### Band gap, electron affinity and ionisation energy of single layers

The values of band gap, electron affinity and ionisation energy in this table are calculated, not measured. They come from HSE03 runs in VASP for 10 single layers. Before these calculations, each structure had been relaxed with rev-vdW-DF2.

```
crystal   band gap (eV)  electron affinity (eV)  ionisation energy (eV)
ZrSn2Se6            0.8                   5.549                     6.3
Sc2Ge2S5            1.4                   4.868                     6.2
CrCl3               3.7                   4.546                     8.3
GeBi2Te4            1.3                   4.179                     5.4
BAs                 1.1                   4.061                     5.1
Ge2TeSe             0.8                   3.591                     4.4
Sn2TeSe             0.6                   3.550                     4.1
Pb2TeSe             1.2                   3.392                     4.6
Sn2SeS              1.3                   3.272                     4.6
GeSe                1.4                   3.266                     4.7
```

The electron affinity and the ionisation energy tend to rise together. Some crystals do not follow this. Ge2TeSe has a larger electron affinity than GeSe, at 3.591 eV against 3.266 eV. Yet its ionisation energy is lower, at 4.4 eV against 4.7 eV. Split the table into the 6 crystals that contain selenium and the rest. The mean ionisation energy is 4.8 eV for the first group and 6.2 eV for the second.